Formation energy, mean nearest-neighbour distance and density of states near the Fermi level of crystals that contain ruthenium

Formation energy, mean nearest-neighbour distance and density of states near the Fermi level of 10 crystals that contain ruthenium, from optB88-vdW calculations in SIESTA.

| crystal | formation energy (eV/atom) | mean nearest-neighbour distance (Å) | DOS within 0.2 eV of the Fermi level (states/eV per atom) |
|---|---|---|---|
| NiPdRuSi6 (Imm2) | -0.20 | 2.406 | 0.264 |
| BaCaRu2O6 (I-42m) | -2.15 | 2.126 | 0.515 |
| SrCaRu2O6 (I-42m) | -2.19 | 2.096 | 0.538 |
| CaRu2PbO6 (I-42m) | -1.71 | 2.104 | 0.641 |
| RuSi2 (fluorite) | -0.11 | 2.490 | 0.785 |
| IrRu2 (C2/c) | -0.05 | 2.677 | 0.853 |
| Fe7Ru (P-6m2) | 0.08 | 2.429 | 1.193 |
| AlNiIrRu (R3m) | -0.15 | 2.479 | 1.195 |
| CoNiRu2 (Cm) | 0.13 | 2.543 | 1.367 |
| NiPtRu2 (Pmmm) | 0.12 | 2.561 | 1.538 |

- NiPtRu2 tops the table in density of states near the Fermi level with 1.538 states/eV per atom, and NiPdRuSi6 comes last with 0.264 states/eV per atom.
- Mostly, a crystal with a higher formation energy also has a higher density of states near the Fermi level.
- For NiPdRuSi6 the formation energy is higher than for SrCaRu2O6 (-0.20 eV/atom, -2.19 eV/atom), but the density of states near the Fermi level is lower (0.264 states/eV per atom, 0.538 states/eV per atom).
- 3 crystals contain calcium. Their mean density of states near the Fermi level is 0.565 states/eV per atom, that of the others 1.028 states/eV per atom.